### Young's modulus, maximum zone-centre phonon frequency without LO shift and density of crystals that contain zinc

We calculated the Young's modulus, maximum zone-centre phonon frequency without LO shift and density of 9 crystals that contain zinc with MACE-MPA-0, using MACE. The results are summarized in the table.

| crystal | structure | Young's modulus (GPa) | max. phonon at Γ, no LO shift (cm⁻¹) | density (g/cm³) |
|---|---|---|---|---|
| ZnGaFe6 | P2/m | 162.24 | 259 | 7.8 |
| Zn2GaIn3O8 | R-3m | 155.03 | 579 | 6.3 |
| Zn2Ni3Pd3N2 | P4mm | 142.79 | 643 | 8.7 |
| Zn2In2O5 | P6_3/mmc | 119.17 | 642 | 6.0 |
| Zn3HgSe2S2 | Cm | 58.92 | 293 | 5.5 |
| Mg2ZnCdSe4 | Cm | 46.43 | 273 | 4.2 |
| Mn2ZnCdTe4 | Pm | 35.19 | 179 | 5.0 |
| ZnHgTeS | P-4m2 | 35.11 | 248 | 6.3 |
| Zn3Ni3Pb2 | Pmm2 | 27.69 | 206 | 9.5 |

Of all entries, Mn2ZnCdTe4 shows the lowest maximum zone-centre phonon frequency without LO shift, 179 cm⁻¹, while Zn2Ni3Pd3N2 shows the highest, 643 cm⁻¹. On the whole, the maximum zone-centre phonon frequency without LO shift and the Young's modulus rise together: a higher maximum zone-centre phonon frequency without LO shift mostly goes with a higher Young's modulus. Compare Zn2In2O5 with ZnGaFe6: the maximum zone-centre phonon frequency without LO shift is 642 cm⁻¹ for Zn2In2O5 and 259 cm⁻¹ for ZnGaFe6, so Zn2In2O5 has the higher maximum zone-centre phonon frequency without LO shift. Its Young's modulus, however, is lower, 119.17 GPa against 162.24 GPa.